The table lists the band gaps of 12 crystals that contain potassium, calculated with rSCAN in VASP 6.6.1. These calculations use structures previously relaxed with r2SCAN. The mean atomic mass does not come from the calculations. It follows directly from the formula.

| crystal | band gap (eV) | mean atomic mass (u) |
|---|---|---|
| KBi2 (cubic Laves) | 0.0 | 152.4 |
| K2CO3 (P6_3/mmc) | 4.0 | 23.0 |
| K3NaAg8S6 (Cm) | 0.3 | 66.4 |
| KCl (rock salt) | 5.8 | 37.3 |
| KAg2BN2 (I4/mmm) | 0.0 | 48.9 |
| KNaBr2 (P-3m1) | 4.8 | 55.5 |
| KSb2 (C2/m) | 0.4 | 94.2 |
| KMgBiH6 (P3m1) | 2.8 | 30.9 |
| K5CuS3 (P-62m) | 0.8 | 39.5 |
| CsKAl2F8 (P-4m2) | 7.5 | 31.5 |
| KNaAg4S3 (Cm) | 0.2 | 65.5 |
| K4HfCS6 (Imm2) | 2.2 | 44.9 |

Crystals that contain silver, 3 in all, average 0.2 eV in band gap, against 3.1 eV for the remainder. Crystals with a larger band gap mostly have a lower mean atomic mass. Compare KSb2 and KAg2BN2. The band gap of KSb2 is larger, 0.4 eV against 0.0 eV, yet its mean atomic mass of 94.2 u is higher than the 48.9 u of KAg2BN2. The tendency also fails for KNaBr2 relative to K5CuS3. The band gap of KNaBr2 is larger, at 4.8 eV against 0.8 eV, but its mean atomic mass is higher, at 55.5 u against 39.5 u.